# Oxygen interstitials in crystals that contain oxygen compared by defect formation energy and maximum shift of a host atom

The table covers 15 oxygen interstitials in crystals that contain oxygen. For each one it lists the defect formation energy and maximum shift of a host atom, as calculated in MACE with MACE-MPA-0.

```
crystal,crystal structure,defect,defect formation energy (eV),max. shift of a host atom (Å)
ZrO2,Pca2_1,"O interstitial, cell of 25 atoms",7.058,0.635
BaO2,I4/mmm,"O interstitial, cell of 25 atoms",4.068,1.072
Si3SnO8,Cmmm,"O interstitial, cell of 25 atoms",3.032,0.705
SiSn3O8,Cmmm,"O interstitial, cell of 25 atoms",2.245,0.891
GeSnO4,Cmmm,"O interstitial, cell of 25 atoms",2.137,0.707
GaInO3,R-3,"O interstitial, cell of 41 atoms",2.036,0.824
SiO2,P3_121,"O interstitial, cell of 28 atoms",2.018,0.834
Al2AsPO8,I-4,"O interstitial, cell of 25 atoms",1.712,1.144
ZnO,rock salt,"O interstitial, cell of 33 atoms",1.660,0.700
MgAlInO4,R3m,"O interstitial, cell of 29 atoms",1.520,0.816
MgHfO3,R3c,"O interstitial, cell of 41 atoms",1.398,0.678
LiAlO2,P4_12_12,"O interstitial, cell of 33 atoms",1.375,0.864
Sc2O3,R-3c,"O interstitial, cell of 41 atoms",1.161,0.743
Ba2HfTiO6,Amm2,"O interstitial, cell of 31 atoms",1.112,0.767
LaY3O6,P3m1,"O interstitial, cell of 31 atoms",0.215,0.734
```

The defect formation energy runs from 0.215 eV for the O interstitial in LaY3O6 up to 7.058 eV for the O interstitial in ZrO2. The defect formation energy and the maximum shift of a host atom of these crystals do not follow each other in any clear way.

We consider only neutral defects, with energies given for exchange of atoms with the pure elements.